## Elastic constant C44, product of resistivity and mean free path and transverse speed of sound of crystals of the CsCl type

This table covers 11 crystals of the CsCl type. Their elastic constant C44, product of resistivity and mean free path and transverse speed of sound were calculated in VASP 6.6.1 at the PBE level. No calculation is needed for the mean atomic mass, which the formula fixes.

```json
[
  {"crystal": "BeCo", "C44 (GPa)": 149, "resistivity × mean free path (×10⁻¹⁶ Ω m²)": 4.827, "mean atomic mass (u)": 34.0, "transverse speed of sound (km/s)": 4.293},
  {"crystal": "VMn", "C44 (GPa)": 91, "resistivity × mean free path (×10⁻¹⁶ Ω m²)": 13.443, "mean atomic mass (u)": 52.9, "transverse speed of sound (km/s)": 4.047},
  {"crystal": "AlNi", "C44 (GPa)": 117, "resistivity × mean free path (×10⁻¹⁶ Ω m²)": 7.342, "mean atomic mass (u)": 42.8, "transverse speed of sound (km/s)": 3.496},
  {"crystal": "NbMo", "C44 (GPa)": 61, "resistivity × mean free path (×10⁻¹⁶ Ω m²)": 6.454, "mean atomic mass (u)": 94.4, "transverse speed of sound (km/s)": 2.943},
  {"crystal": "ScCu", "C44 (GPa)": 48, "resistivity × mean free path (×10⁻¹⁶ Ω m²)": 9.907, "mean atomic mass (u)": 54.3, "transverse speed of sound (km/s)": 2.778},
  {"crystal": "GaCo", "C44 (GPa)": 107, "resistivity × mean free path (×10⁻¹⁶ Ω m²)": 14.283, "mean atomic mass (u)": 64.3, "transverse speed of sound (km/s)": 2.724},
  {"crystal": "CaLi", "C44 (GPa)": 12, "resistivity × mean free path (×10⁻¹⁶ Ω m²)": 11.109, "mean atomic mass (u)": 23.5, "transverse speed of sound (km/s)": 2.653},
  {"crystal": "NbW", "C44 (GPa)": 66, "resistivity × mean free path (×10⁻¹⁶ Ω m²)": 6.837, "mean atomic mass (u)": 138.4, "transverse speed of sound (km/s)": 2.428},
  {"crystal": "ScPt", "C44 (GPa)": 53, "resistivity × mean free path (×10⁻¹⁶ Ω m²)": 7.525, "mean atomic mass (u)": 120.0, "transverse speed of sound (km/s)": 1.988},
  {"crystal": "CaPd", "C44 (GPa)": 26, "resistivity × mean free path (×10⁻¹⁶ Ω m²)": 16.828, "mean atomic mass (u)": 73.2, "transverse speed of sound (km/s)": 1.946},
  {"crystal": "YHg", "C44 (GPa)": 36, "resistivity × mean free path (×10⁻¹⁶ Ω m²)": 12.676, "mean atomic mass (u)": 144.7, "transverse speed of sound (km/s)": 1.718}
]
```

Crystals with a higher transverse speed of sound tend to have a higher elastic constant C44 as well. ScCu runs against this trend: its transverse speed of sound is higher than that of NbW (2.778 km/s against 2.428 km/s), yet its elastic constant C44, at 48 GPa, is lower than the 66 GPa of NbW. ScCu and GaCo have nearly the same transverse speed of sound (2.778 km/s and 2.724 km/s) but clearly different elastic constants C44 (48 GPa and 107 GPa). The highest elastic constant C44 in the table belongs to BeCo (149 GPa), the lowest to CaLi (12 GPa).